### Crystals of space group C2/m: band gaps

The values of band gaps in the table come from SG4 calculations in VASP on 10 crystals of space group C2/m. A relaxation with r2SCAN precedes these calculations and fixes the structures. The mean atomic mass does not come from the calculations but follows from the formula.

| crystal | mean atomic mass (u) | band gap (eV) |
|---|---|---|
| Sr4TiSnO8 | 46.07 | 3.2 |
| Nb2O5 | 37.97 | 2.3 |
| ScIn2Cu3O6 | 46.77 | 1.1 |
| AlIn2Cu3O6 | 45.27 | 0.7 |
| GaIn2Cu3O6 | 48.83 | 0.5 |
| NiCuAg2Sn4 | 101.60 | 0.0 |
| NiCuAu2Sn4 | 123.88 | 0.0 |
| Ni3Sn4 | 92.99 | 0.0 |
| NiCuPd2Sn4 | 101.24 | 0.0 |
| Co2NiCuSn4 | 89.37 | 0.0 |

Averaged over the 5 crystals that contain oxygen, the band gap comes to 1.6 eV, against 0.0 eV for the rest. Crystals with a larger band gap mostly have a lower mean atomic mass. One exception involves Sr4TiSnO8 and Nb2O5. The band gap of Sr4TiSnO8 is larger (3.2 eV against 2.3 eV), but its mean atomic mass is higher (46.07 u against 37.97 u).